**Calculated maximum shift of a host atom, outward shift of the neighbours and defect formation energy for arsenic vacancies**

The values in the table are computed ones: the maximum shift of a host atom, outward shift of the neighbours and defect formation energy of 11 arsenic vacancies, from MACE-MPA-0 runs in MACE.

<table>
<tr><th>crystal</th><th>crystal structure</th><th>defect</th><th>max. shift of a host atom (Å)</th><th>mean outward shift of neighbours (Å)</th><th>defect formation energy (eV)</th></tr>
<tr><td>ScAsO4</td><td>I4_1/amd</td><td>As vacancy, cell of 35 atoms</td><td>1.5</td><td>-0.41</td><td>7.50</td></tr>
<tr><td>Ga2SbAs</td><td>P3m1</td><td>As vacancy (site 1 of 3), cell of 35 atoms</td><td>0.7</td><td>-0.22</td><td>2.55</td></tr>
<tr><td>Ga2AsP</td><td>R3m</td><td>As vacancy, cell of 27 atoms</td><td>0.5</td><td>-0.44</td><td>2.49</td></tr>
<tr><td>Ga6AsP5</td><td>P3m1</td><td>As vacancy, cell of 47 atoms</td><td>0.5</td><td>-0.44</td><td>2.39</td></tr>
<tr><td>Ga4AsP3</td><td>P-43m</td><td>As vacancy, cell of 31 atoms</td><td>0.4</td><td>-0.43</td><td>2.46</td></tr>
<tr><td>Al3InAs4</td><td>Amm2</td><td>As vacancy (next to 4 Al), cell of 31 atoms</td><td>0.4</td><td>-0.39</td><td>3.73</td></tr>
<tr><td>Al6As5P</td><td>P3m1</td><td>As vacancy (site 1 of 5), cell of 35 atoms</td><td>0.4</td><td>-0.35</td><td>3.38</td></tr>
<tr><td>Al2AsP</td><td>R3m</td><td>As vacancy, +1.2% biaxial strain in the (0001) plane, cell of 27 atoms</td><td>0.4</td><td>-0.35</td><td>3.33</td></tr>
<tr><td>GaAs</td><td>NiAs type</td><td>As vacancy, cell of 35 atoms</td><td>0.3</td><td>0.27</td><td>0.30</td></tr>
<tr><td>TaAs2</td><td>C2/m</td><td>As vacancy (6-fold site), −0.8% biaxial strain in the (010) plane, cell of 35 atoms</td><td>0.1</td><td>-0.03</td><td>1.99</td></tr>
<tr><td>Nb4AsP3</td><td>C2</td><td>As vacancy, cell of 31 atoms</td><td>0.0</td><td>0.00</td><td>2.70</td></tr>
</table>

If you compare two crystals from the table, the one with the larger maximum shift of a host atom usually has the smaller outward shift of the neighbours. The tendency does not hold for the As vacancy in Ga2SbAs and the As vacancy in Ga4AsP3. The maximum shift of a host atom of the As vacancy in Ga2SbAs is larger, 0.7 Å compared with 0.4 Å, but its outward shift of the neighbours, -0.22 Å, is larger than that of the As vacancy in Ga4AsP3, -0.43 Å. Each defect is neutral, and its energy is counted for atoms exchanged with the pure elements.